The table below lists 13 crystals of space group P4/mmm. For each crystal it gives the elastic constant C44, elastic constant C13 and volume per atom. All values were calculated with PET-OMAD-S in UPET.

| crystal | C44 (GPa) | C13 (GPa) | volume per atom (Å³) |
|---|---|---|---|
| Cu2AgPt | 92 | 154 | 13.531 |
| ZrTaAl2 | 117 | 98 | 17.462 |
| ZnPtTeSe | 19 | 50 | 20.016 |
| HgPtTeSe | 12 | 55 | 21.817 |
| GeSnSe2 | 14 | 19 | 23.934 |
| NaSc2CuTe4 | 16 | 26 | 24.675 |
| Y2InPdPb4 | 24 | 49 | 24.700 |
| AlGaBi2 | 14 | 44 | 24.817 |
| K2PtCl4 | 8 | 7 | 28.503 |
| Cs2ScCuBr6 | 10 | 12 | 30.548 |
| Tl3I2Br | 7 | 14 | 33.473 |
| Cs2SnPbCl6 | 5 | 8 | 34.469 |
| CsSnBrCl2 | 4 | 8 | 34.954 |

The volume per atom and the elastic constant C44 tend to move in opposite directions. Where the volume per atom is larger, the elastic constant C44 is usually lower. A few crystals may not follow this. The trend has exceptions, and Y2InPdPb4 and HgPtTeSe are one example. Y2InPdPb4 has a larger volume per atom than HgPtTeSe (24.700 Å³ versus 21.817 Å³). Still, the elastic constant C44 of Y2InPdPb4 is higher (24 GPa versus 12 GPa). The table contains 3 crystals that contain caesium. For these, the mean volume per atom comes to 33.324 Å³. For all others it comes to 23.293 Å³. Which crystal has the largest volume per atom? The answer is CsSnBrCl2, with 34.954 Å³. The smallest volume per atom is found for Cu2AgPt, with 13.531 Å³.